Listed here are 11 crystals of space group Fd-3m that contain oxygen together with their density, formation energy, lattice parameter a and band gap. The values come from PBEsol calculations run in GPAW 26.7.0.

| crystal | density (g/cm³) | formation energy (eV/atom) | a (Å) | band gap (eV) |
|---|---|---|---|---|
| Pb2Bi2O7 | 9.75 | -1.0900 | 10.88 | 1.850 |
| Sn2Bi2O7 | 8.53 | -1.5582 | 10.61 | 2.604 |
| Ge2Bi2O7 | 8.51 | -1.5190 | 10.18 | 2.195 |
| Si2Bi2O7 | 8.05 | -1.9214 | 9.89 | 2.572 |
| Lu2Si2O7 | 7.94 | -3.1749 | 9.53 | 5.059 |
| Fe3O4 | 5.37 | -1.2612 | 8.31 | 0.000 |
| Y2Ti2O7 | 5.05 | -3.4279 | 10.05 | 2.847 |
| V3O4 | 5.03 | -2.0435 | 8.30 | 0.000 |
| Sc2Si2O7 | 4.26 | -3.1982 | 9.30 | 3.832 |
| KFeO2 | 2.96 | -1.1705 | 8.29 | 0.000 |
| SiO2 | 1.91 | -2.7501 | 7.47 | 5.433 |

Crystals with a larger band gap tend to have a lower formation energy. The trend does not hold for Ge2Bi2O7 and V3O4. Although Ge2Bi2O7 has a larger band gap (2.195 eV versus 0.000 eV), its formation energy is higher, at -1.5190 eV/atom compared with -2.0435 eV/atom. The same kind of exception appears for SiO2 and Y2Ti2O7. Of the two, SiO2 has the larger band gap, 5.433 eV against 2.847 eV, but its formation energy is higher: -2.7501 eV/atom against -3.4279 eV/atom for Y2Ti2O7. Taking only the 4 crystals that contain silicon, the band gap averages 4.224 eV. The remaining crystals average 1.357 eV.